# Calculated minimum direct gaps for crystals of space group Cm

In this exercise we look at 11 crystals of space group Cm. Their minimum direct gaps were calculated with evGW0@r2SCAN, using VASP 6.6.1, and are listed in the table. Before these calculations, the structures had been relaxed with another method, r2SCAN. Unlike the other columns, the mean atomic mass is not calculated but taken from the formula.

```
crystal      mean atomic mass (u)  minimum direct gap (eV)
B2AsP                       31.88                    2.124
AlInBP3                     40.92                    1.678
K2TaNbO6                    44.80                    4.013
Al3SbAsP                    51.43                    1.711
B2SbAs                      54.58                    1.305
Ta3NbO10                    56.84                    3.403
GaIn2AsP2                   72.71                    1.258
Zn5Te4Se                    91.63                    2.446
NaGaHg2Se3S                 95.36                    1.241
ZnAu2SnSe3S                105.88                    0.513
GaAgHg2Se3S                105.97                    0.469
```

On the whole, the mean atomic mass is lower where the minimum direct gap is larger. Compare Ta3NbO10 with AlInBP3. The minimum direct gap of Ta3NbO10 is larger (3.403 eV against 1.678 eV), while its mean atomic mass is higher (56.84 u against 40.92 u).

Whether each of these crystals can be made is not shown by calculations of this kind, and a few of them exist only on paper.